Calculated work function and density of states near the Fermi level of films that contain silicon

We calculate work function and density of states near the Fermi level for 7 films that contain silicon with WC, using GPAW, and list them below. A prior relaxation with PBEsol supplies the structures used here.

<table>
<tr><th>crystal</th><th>crystal structure</th><th>film</th><th>work function (eV)</th><th>DOS within 0.2 eV of the Fermi level (states/eV per atom)</th></tr>
<tr><td>Si7C(010)</td><td>Cm</td><td>7.3 Å</td><td>4.896</td><td>0.210</td></tr>
<tr><td>CaSi2(10-11)</td><td>R-3m</td><td>16.1 Å</td><td>3.864</td><td>0.361</td></tr>
<tr><td>PdPtSi2(100)</td><td>Pmn2_1</td><td>7.1 Å</td><td>4.844</td><td>0.380</td></tr>
<tr><td>HfSi(100)</td><td>Pnma</td><td>6.8 Å</td><td>2.910</td><td>0.466</td></tr>
<tr><td>TiPtSi2(010)</td><td>P2_1/m</td><td>3.7 Å</td><td>4.548</td><td>0.609</td></tr>
<tr><td>VSi2(0001)</td><td>P6_222</td><td>4.2 Å</td><td>4.376</td><td>0.792</td></tr>
<tr><td>Fe2Si(001)</td><td>I4/mmm</td><td>13.2 Å</td><td>4.638</td><td>0.939</td></tr>
</table>

The density of states near the Fermi level and the work function show no clear relation here. The density of states near the Fermi level is highest for Fe2Si(001), at 0.939 states/eV per atom, and lowest for Si7C(010), at 0.210 states/eV per atom.